Electron affinity, ionisation energy, surface energy relative to the bulk and H2 and band gap in a set of films that contain tin

For 6 films that contain tin, the electron affinity, ionisation energy, surface energy relative to the bulk and H2 and band gap given below were calculated with r2SCAN using GPAW.

```
crystal       crystal structure              film  electron affinity (eV)  ionisation energy (eV)  surface energy against bulk and H2 (J/m²)  band gap (eV)
SiSn(001)                  Pmma   6.1 Å, H-capped                    3.94                    5.20                                       0.89            1.3
Si3Sn(11-20)               P3m1   8.0 Å, H-capped                    3.13                    4.88                                       0.11            1.7
Si5Sn(11-20)               P3m1   8.0 Å, H-capped                    3.41                    4.81                                       0.08            1.4
Si2Sn(100)                I-4m2   6.1 Å, H-capped                    3.54                    4.72                                       0.21            1.2
Ge3Sn(10-10)              P-3m1  14.4 Å, H-capped                    3.95                    4.32                                       0.30            0.4
Si4GeSn(010)               Imm2  12.0 Å, H-capped                    3.55                    4.23                                       0.16            0.7
```

A larger band gap tends to go with a smaller electron affinity in this table. SiSn(001) and Si2Sn(100) go against this tendency: SiSn(001) has the larger band gap (1.3 eV against 1.2 eV), yet its electron affinity, 3.94 eV, is larger than that of Si2Sn(100), 3.54 eV. Of all entries, Si3Sn(11-20) has the largest band gap (1.7 eV) and Ge3Sn(10-10) has the smallest (0.4 eV).